The table below gathers 10 crystals that contain magnesium and gives their effective electron mass and band gap, all calculated with RPBE in GPAW. The geometry of each crystal came from an earlier relaxation with PBEsol, a method other than the one used for the values here.

```
crystal	structure	electron mass (mₑ)	band gap (eV)
MgTa2O6	P-42_1m	1.3	3.3
MgTa2O6	Cmmm	1.0	2.6
Mg2SiSnO6	R3	0.4	3.7
MgS	rock salt	0.4	3.0
MgPb2SeS2	P-3m1	0.3	0.4
Mg2ZnCdO4	P3m1	0.3	1.1
Mg4SiGeSn2N8	P1	0.2	1.9
Mg2Pb4TeSe4S	Amm2	0.2	0.7
MgZnSe2	R3m	0.1	1.8
MgCd4O5	I-4	0.1	0.4
```

The 5 crystals in the table that contain oxygen have a mean effective electron mass of 0.6 mₑ, compared with 0.2 mₑ for the rest. As a rule, crystals with a larger effective electron mass here also have a larger band gap, though the pattern is not without exceptions. The trend does not always hold. MgPb2SeS2 has a larger effective electron mass than MgZnSe2 (0.3 mₑ against 0.1 mₑ), yet its band gap is smaller: 0.4 eV compared with 1.8 eV. Also at odds with the trend are Mg2ZnCdO4 and Mg4SiGeSn2N8. The effective electron mass of Mg2ZnCdO4 is larger (0.3 mₑ against 0.2 mₑ for Mg4SiGeSn2N8), and yet Mg4SiGeSn2N8 shows a band gap of 1.9 eV while that of Mg2ZnCdO4 is 1.1 eV, so it is Mg2ZnCdO4 whose band gap is smaller.